Calculated values (PBEsol, VASP) of the density and volume per atom are tabulated for 21 crystals that contain yttrium. Values of mean atomic mass follow directly from the chemical formula.

```json
[
  {"crystal": "Y2ScTl9", "structure": "P-3m1", "density (g/cm³)": 11.4, "volume per atom (Å³)": 25.107, "mean atomic mass (u)": 171.85},
  {"crystal": "Y2MnIrPb2", "structure": "P-4m2", "density (g/cm³)": 10.2, "volume per atom (Å³)": 22.791, "mean atomic mass (u)": 139.90},
  {"crystal": "LaYMgOs", "structure": "F-43m", "density (g/cm³)": 8.0, "volume per atom (Å³)": 22.855, "mean atomic mass (u)": 110.59},
  {"crystal": "YPd3B", "structure": "Pm-3m", "density (g/cm³)": 9.0, "volume per atom (Å³)": 15.447, "mean atomic mass (u)": 83.80},
  {"crystal": "YTeO", "structure": "Cmce", "density (g/cm³)": 6.4, "volume per atom (Å³)": 20.157, "mean atomic mass (u)": 77.50},
  {"crystal": "Ca2Y2Sb2C", "structure": "P-6m2", "density (g/cm³)": 4.3, "volume per atom (Å³)": 28.270, "mean atomic mass (u)": 73.36},
  {"crystal": "CsRbY2Cd2N4", "structure": "P222", "density (g/cm³)": 4.6, "volume per atom (Å³)": 24.597, "mean atomic mass (u)": 67.70},
  {"crystal": "Y5Si3", "structure": "P6_3/mcm", "density (g/cm³)": 4.6, "volume per atom (Å³)": 23.852, "mean atomic mass (u)": 66.10},
  {"crystal": "LuYO3", "structure": "P3m1", "density (g/cm³)": 8.0, "volume per atom (Å³)": 12.908, "mean atomic mass (u)": 62.37},
  {"crystal": "YScAl2As4", "structure": "R-3m", "density (g/cm³)": 5.1, "volume per atom (Å³)": 19.956, "mean atomic mass (u)": 60.94},
  {"crystal": "YScFe4", "structure": "F-43m", "density (g/cm³)": 7.0, "volume per atom (Å³)": 14.197, "mean atomic mass (u)": 59.54},
  {"crystal": "Y2AgO4", "structure": "I4/mmm", "density (g/cm³)": 6.4, "volume per atom (Å³)": 13.024, "mean atomic mass (u)": 49.95},
  {"crystal": "YScGaInN4", "structure": "P2/m", "density (g/cm³)": 6.4, "volume per atom (Å³)": 12.062, "mean atomic mass (u)": 46.80},
  {"crystal": "Y3Ge6N11", "structure": "P4bm", "density (g/cm³)": 5.3, "volume per atom (Å³)": 13.341, "mean atomic mass (u)": 42.83},
  {"crystal": "Y2Sc5InN8", "structure": "P4/mmm", "density (g/cm³)": 5.3, "volume per atom (Å³)": 12.214, "mean atomic mass (u)": 39.34},
  {"crystal": "Y2Sc3GaN6", "structure": "R3", "density (g/cm³)": 4.6, "volume per atom (Å³)": 14.084, "mean atomic mass (u)": 38.87},
  {"crystal": "YScO3", "structure": "R3", "density (g/cm³)": 4.5, "volume per atom (Å³)": 13.427, "mean atomic mass (u)": 36.37},
  {"crystal": "YSc3AlN5", "structure": "R3m", "density (g/cm³)": 4.7, "volume per atom (Å³)": 11.222, "mean atomic mass (u)": 32.08},
  {"crystal": "YSc4AlN6", "structure": "Pm", "density (g/cm³)": 4.6, "volume per atom (Å³)": 11.324, "mean atomic mass (u)": 31.65},
  {"crystal": "YSc8AlN10", "structure": "Cmmm", "density (g/cm³)": 4.5, "volume per atom (Å³)": 11.300, "mean atomic mass (u)": 30.78},
  {"crystal": "YH2", "structure": "fluorite", "density (g/cm³)": 4.4, "volume per atom (Å³)": 11.381, "mean atomic mass (u)": 30.31}
]
```

Crystals with a higher mean atomic mass mostly have a larger volume per atom as well. Y2MnIrPb2 and Ca2Y2Sb2C run against this. Y2MnIrPb2 has the higher mean atomic mass (139.90 u against 73.36 u), but its volume per atom, 22.791 Å³, is smaller than the 28.270 Å³ of Ca2Y2Sb2C. Ca2Y2Sb2C has the largest volume per atom (28.270 Å³) and YSc3AlN5 the smallest volume per atom (11.222 Å³).